# Calculated work function and density of states near the Fermi level for films that contain tantalum

Recorded below are the work function and density of states near the Fermi level of 8 films that contain tantalum. Every value was calculated with LDA using SIESTA. No relaxation was performed at this stage. The structures had already been relaxed with r2SCAN.

```json
[
  {"crystal": "Ti2TaW3(11-20)", "crystal structure": "P3m1", "film": "9.0 Å", "work function (eV)": 4.45, "DOS within 0.2 eV of the Fermi level (states/eV per atom)": 1.2},
  {"crystal": "Ta8Pd(100)", "crystal structure": "I4/mmm", "film": "9.6 Å", "work function (eV)": 3.50, "DOS within 0.2 eV of the Fermi level (states/eV per atom)": 1.1},
  {"crystal": "TiTaSi4(010)", "crystal structure": "Amm2", "film": "5.3 Å", "work function (eV)": 4.59, "DOS within 0.2 eV of the Fermi level (states/eV per atom)": 0.6},
  {"crystal": "HfTaB2(110)", "crystal structure": "P4/mmm", "film": "9.3 Å", "work function (eV)": 5.04, "DOS within 0.2 eV of the Fermi level (states/eV per atom)": 0.6},
  {"crystal": "Ta4NbC4(001)", "crystal structure": "I4/m", "film": "4.4 Å", "work function (eV)": 3.59, "DOS within 0.2 eV of the Fermi level (states/eV per atom)": 0.5},
  {"crystal": "Ta2CN(11-20)", "crystal structure": "P3m1", "film": "8.1 Å", "work function (eV)": 4.25, "DOS within 0.2 eV of the Fermi level (states/eV per atom)": 0.4},
  {"crystal": "TiTaAl2C4(010)", "crystal structure": "C2/m", "film": "7.7 Å", "work function (eV)": 4.88, "DOS within 0.2 eV of the Fermi level (states/eV per atom)": 0.3},
  {"crystal": "Zr2TaC2N(001)", "crystal structure": "I4/mmm", "film": "6.8 Å", "work function (eV)": 3.15, "DOS within 0.2 eV of the Fermi level (states/eV per atom)": 0.3}
]
```

Ordering the crystals by density of states near the Fermi level does not bring the work function into any recognisable order. The 3 crystals that contain titanium have a mean work function of 4.64 eV, the remainder one of 3.91 eV.